We calculated effective hole mass, Debye temperature and density for 17 crystals of space group Cm that contain phosphorus. All values come from PBE calculations carried out in the unnamed plane-wave code.

| crystal | hole mass (mₑ) | elastic Debye temperature (K) | density (g/cm³) |
|---|---|---|---|
| Al2GaB3P6 | 0.321 | 651 | 2.93 |
| Al2AsP | 0.291 | 448 | 3.00 |
| Al3GaSbAs2P | 0.181 | 358 | 3.86 |
| Al2Ga4As3P3 | 0.212 | 387 | 4.05 |
| Ca2Be4AsP3 | 0.257 | 573 | 2.87 |
| Ga5InP6 | 0.194 | 396 | 4.13 |
| AlGa2B3P6 | 0.291 | 622 | 3.30 |
| Al6Sb3AsP2 | 0.212 | 350 | 3.57 |
| Al6Sb3As2P | 0.198 | 336 | 3.74 |
| Ga4In2As3P3 | 0.095 | 323 | 4.77 |
| Al3InSb2P2 | 0.188 | 322 | 3.92 |
| Ca2Be4As3P | 0.233 | 477 | 3.56 |
| Al5InAs5P | 0.230 | 364 | 3.79 |
| AlInSbP | 0.123 | 285 | 4.37 |
| Al6As5P | 0.248 | 403 | 3.41 |
| Al6SbAs3P2 | 0.292 | 391 | 3.35 |
| Al4SbAs2P | 0.239 | 375 | 3.50 |

In Debye temperature, the table spans from AlInSbP, at 285 K, up to Al2GaB3P6, at 651 K. There is a general tendency for a higher Debye temperature to go with a larger effective hole mass. The comparison of Ga5InP6 with Al5InAs5P runs against the tendency: the Debye temperature of Ga5InP6 is higher (396 K against 364 K), whereas its effective hole mass is smaller (0.194 mₑ against 0.230 mₑ). Among the 7 crystals that contain antimony, the Debye temperature averages 345 K. For the remaining crystals, the average is 464 K. With Debye temperatures of 396 K and 391 K, Ga5InP6 and Al6SbAs3P2 are almost alike in this respect, but the effective hole mass is 0.194 mₑ for Ga5InP6 and 0.292 mₑ for Al6SbAs3P2.

It is worth remembering that PBE usually overestimates volumes slightly, and the densities therefore come out slightly low.